### Calculated defect formation energy, density of states near the Fermi level and maximum shift of a host atom of point defects in crystals that contain germanium

The table below lists the defect formation energy, density of states near the Fermi level and maximum shift of a host atom of 9 point defects in crystals that contain germanium. All values were calculated with LDA in CP2K.

\begin{tabular}{lrrrrr}
\hline
crystal & crystal structure & defect & defect formation energy (eV) & DOS within 0.4 eV of the Fermi level (states/eV per atom) & max. shift of a host atom (Å) \\
\hline
Si3Ge & R-3m & Si-on-Ge antisite, cell of 32 atoms & 2.8 & 0.46 & 0.1 \\
SnGeSiC & P3m1 & Sn-on-Ge antisite, cell of 36 atoms & 1.0 & 0.08 & 0.1 \\
Zr4Co7Ge6 & Im-3m & Zr vacancy, cell of 33 atoms & 3.7 & 0.56 & 0.2 \\
Si5Ge2SnC4 & Cm & C vacancy (site 2 of 4), cell of 23 atoms & 1.8 & 0.17 & 0.2 \\
Si3Ge4Sn & P3m1 & Ge vacancy (next to 1 Ge and 3 Sn), cell of 31 atoms & 1.1 & 0.19 & 0.4 \\
Si2GeC & P3m1 & C-on-Si antisite (3-fold site), cell of 36 atoms & 4.8 & 0.23 & 0.7 \\
Si4GeC3 & P-4m2 & F interstitial, cell of 33 atoms & -2.3 & 0.15 & 1.6 \\
Ge9Sn & R3m & Ge vacancy (site 2 of 9), cell of 29 atoms & 1.7 & 0.22 & 2.0 \\
Si4Ge3Sn & P3m1 & Si vacancy (next to 1 Ge and 3 Si), cell of 31 atoms & 0.9 & 0.17 & 2.1 \\
\hline
\end{tabular}

The C-on-Si antisite in Si2GeC has the highest defect formation energy in the table (4.8 eV), and the F interstitial in Si4GeC3 the lowest (−2.3 eV). The density of states near the Fermi level and the defect formation energy tend to go together in this table: a higher density of states near the Fermi level usually comes with a higher defect formation energy. The trend does not hold for the Ge vacancy in Si3Ge4Sn and the C vacancy in Si5Ge2SnC4. The density of states near the Fermi level is 0.19 states/eV per atom for the Ge vacancy in Si3Ge4Sn and 0.17 states/eV per atom for the C vacancy in Si5Ge2SnC4, while the defect formation energy is 1.1 eV and 1.8 eV respectively, so the defect formation energy of the Ge vacancy in Si3Ge4Sn is lower. Each defect is neutral, and its energy is taken relative to the pure elements with which atoms are exchanged.